Here we collect the band gap, ionisation energy and electron affinity of 8 films that contain oxygen. Every value was calculated with PBE, using GPAW. For the geometry, we relied on structures that had already been relaxed with LDA.

```
crystal        crystal structure    film  band gap (eV)  ionisation energy (eV)  electron affinity (eV)
InCuO2(11-20)           P6_3/mmc   6.6 Å          0.347                    4.48                    4.14
TiO2(001)               P4_2/mnm   4.4 Å          1.381                    5.26                    3.88
Ta2O5(010)                  Cmmm   6.5 Å          2.000                    5.56                    3.56
CdO(110)             zinc blende  10.6 Å          0.415                    5.66                    5.24
Si2N2O(010)               Cmc2_1   8.2 Å          3.210                    6.26                    3.05
TiSnO4(100)                I-4m2   7.6 Å          2.809                    7.06                    4.25
CO2(100)                P4_12_12   9.9 Å          4.334                    7.70                    3.36
SiO2(110)                 rutile  11.8 Å          4.050                    7.90                    3.85
```

The band gap ranges from 0.347 eV for InCuO2(11-20) up to 4.334 eV for CO2(100). On the whole, crystals with a larger band gap also have a higher ionisation energy, though not every pair follows this. TiO2(001) goes against this: its band gap is larger than that of CdO(110) (1.381 eV against 0.415 eV), yet its ionisation energy is lower (5.26 eV against 5.66 eV).